The volume per atom and density given here for 9 crystals of space group Amm2 came from PET-OMAD-S calculations run in UPET 0.3.1. The mean atomic mass was worked out from the formula and was not part of the computed results.

| crystal | volume per atom (Å³) | density (g/cm³) | mean atomic mass (u) |
|---|---|---|---|
| BaCaTi2O6 | 12.091 | 5.07 | 36.9 |
| CaTiO3 | 11.502 | 3.93 | 27.2 |
| ZrTiGe2 | 17.129 | 6.89 | 71.1 |
| TaNb4VN6 | 10.123 | 9.40 | 57.3 |
| HfGeO3 | 13.641 | 7.28 | 59.8 |
| BaZr2PbO6 | 14.552 | 7.11 | 62.3 |
| CaZn3O4 | 13.522 | 4.61 | 37.5 |
| In4SbP3 | 27.528 | 5.08 | 84.2 |
| In2Cu3Au3 | 16.083 | 13.05 | 126.4 |

The density was highest for In2Cu3Au3 and lowest for CaTiO3, with values of 13.05 g/cm³ and 3.93 g/cm³. In most pairs of crystals, the one with the higher mean atomic mass also had the higher density. In4SbP3 and TaNb4VN6 did not fit this. The mean atomic mass of In4SbP3 was higher (84.2 u against 57.3 u), but its density, 5.08 g/cm³, was lower than the 9.40 g/cm³ of TaNb4VN6. Although the atoms of In4SbP3 are heavier than those of TaNb4VN6, In4SbP3 has the lower density. This is because its volume per atom, 27.528 Å³, exceeds that of TaNb4VN6, 10.123 Å³, by enough to outweigh the greater mass. Of the crystals in the table, 3 contain calcium. Their mean density was 4.54 g/cm³, against 8.13 g/cm³ for the others.